The table lists defect formation energy and outward shift of the neighbours for 10 aluminium vacancies, calculated with r2SCAN+D3(BJ) in the unnamed plane-wave code.

| crystal | crystal structure | defect | defect formation energy (eV) | mean outward shift of neighbours (Å) |
|---|---|---|---|---|
| ScAlGa2O6 | R3 | Al vacancy, cell of 39 atoms | 12.9 | 0.22 |
| Mg2Al3GaO8 | R-3m | Al vacancy, cell of 27 atoms | 12.8 | 0.18 |
| AlGaO3 | R32 | Al vacancy, cell of 39 atoms | 13.1 | 0.17 |
| Al4SnO8 | C2/m | Al vacancy (4-fold site), cell of 38 atoms | 13.1 | 0.13 |
| AlB2PN2 | Cm | Al vacancy, cell of 35 atoms | 6.1 | 0.04 |
| TiNbAl2Ru4 | R-3m | Al vacancy, cell of 31 atoms | 5.7 | 0.01 |
| Nb3AlC2 | P6_3/mmc | Al vacancy, cell of 47 atoms | 3.5 | −0.01 |
| TiTaAl2 | P4/mmm | Al vacancy, cell of 31 atoms | 3.3 | −0.02 |
| NaLiAl2Se4 | C222_1 | Al vacancy (site 1 of 2), cell of 31 atoms | 5.1 | −0.20 |
| Al4Se3S | P3m1 | Al vacancy (site 2 of 4), cell of 31 atoms | 2.9 | −0.65 |

Of all entries, the Al vacancy in ScAlGa2O6 shows the largest outward shift of the neighbours (0.22 Å) and the Al vacancy in Al4Se3S the smallest (−0.65 Å). Defect formation energy and outward shift of the neighbours tend to move together here. Crystals with a higher defect formation energy mostly show a larger outward shift of the neighbours. The tendency does not hold for the Al vacancy in Al4SnO8 compared with the Al vacancy in Mg2Al3GaO8. With defect formation energy values of 13.1 eV and 12.8 eV, their outward shifts of the neighbours are 0.13 Å and 0.18 Å, so the outward shift of the neighbours of the Al vacancy in Al4SnO8 is smaller. The mean outward shift of the neighbours is 0.17 Å among the 4 crystals that contain oxygen and −0.14 Å among the rest.

All defects considered are neutral. Their energies are given for atoms exchanged with the pure elements.